This table covers 13 films that contain tantalum. For each it gives density of states near the Fermi level and surface energy, as calculated with PBEsol using GPAW.

| crystal | crystal structure | film | DOS within 0.2 eV of the Fermi level (states/eV per atom) | surface energy (J/m²) |
|---|---|---|---|---|
| TaW(100) | C2/m | 16.0 Å | 0.8 | 3.75 |
| TaNb2C3(10-10) | P-3m1 | 10.9 Å | 0.4 | 3.54 |
| HfTa3(010) | Cmmm | 9.5 Å | 1.6 | 2.25 |
| TaNb3N4(11-20) | P-6m2 | 7.4 Å | 0.5 | 2.94 |
| TiTaSi2(100) | Immm | 5.3 Å | 0.8 | 2.22 |
| TiTa(010) | Cmmm | 9.2 Å | 1.8 | 2.28 |
| Ta2SeC(010) | Imm2 | 8.1 Å | 0.6 | 2.33 |
| Ta2N3(100) | Pnma | 8.2 Å | 0.3 | 2.16 |
| Ta2Co(101) | I4/mcm | 3.8 Å | 1.2 | 3.08 |
| Ta4GaSe8(001) | F-43m | 10.3 Å | 0.4 | 0.43 |
| TaWSi4(010) | Cmmm | 12.0 Å | 0.4 | 2.48 |
| TaW6(001) | C2/m | 21.0 Å | 0.5 | 4.10 |
| TaNi3(100) | Pmmn | 4.2 Å | 0.7 | 2.54 |

Knowing the density of states near the Fermi level of a crystal here says little about its surface energy. Of these crystals, TiTa(010) has the highest density of states near the Fermi level, at 1.8 states/eV per atom. Ta2N3(100) has the lowest density of states near the Fermi level, at 0.3 states/eV per atom.